# Band gap and mean nearest-neighbour distance, crystals with the half-Heusler structure

Calculated with PBE+D3 in CP2K: band gap and mean nearest-neighbour distance for 12 crystals with the half-Heusler structure. Mean atomic mass is taken from the formula alone.

```
crystal,mean atomic mass (u),band gap (eV),mean nearest-neighbour distance (Å)
NaLiS,20.66,3.18,2.652
ZnAlC,34.79,0.00,2.280
AlGaC,36.24,0.00,2.383
NaLiSe,36.30,2.53,2.772
LiAgS,48.96,0.55,2.558
AlInC,51.27,0.00,2.531
KNaTe,63.23,1.96,3.377
RbNaTe,78.69,1.83,3.483
BaIF,94.41,4.72,3.291
BaICl,99.89,4.53,3.416
MgAuSn,113.33,0.00,2.809
BaIBr,114.71,4.13,3.480
```

RbNaTe has the largest mean nearest-neighbour distance at 3.483 Å. ZnAlC has the smallest mean nearest-neighbour distance at 2.280 Å. On the whole, mean atomic mass follows mean nearest-neighbour distance: the larger the mean nearest-neighbour distance, the higher the mean atomic mass, with exceptions. Compare RbNaTe and MgAuSn. RbNaTe has a larger mean nearest-neighbour distance (3.483 Å vs 2.809 Å), but its mean atomic mass is lower: 78.69 u vs 113.33 u. In the series BaIF 3.291 Å, BaICl 3.416 Å, BaIBr 3.480 Å, one element moves down its group and mean nearest-neighbour distance increases at every step. For NaLiSe and MgAuSn, mean nearest-neighbour distance nearly matches (2.772 Å vs 2.809 Å), but mean atomic mass does not (36.30 u vs 113.33 u).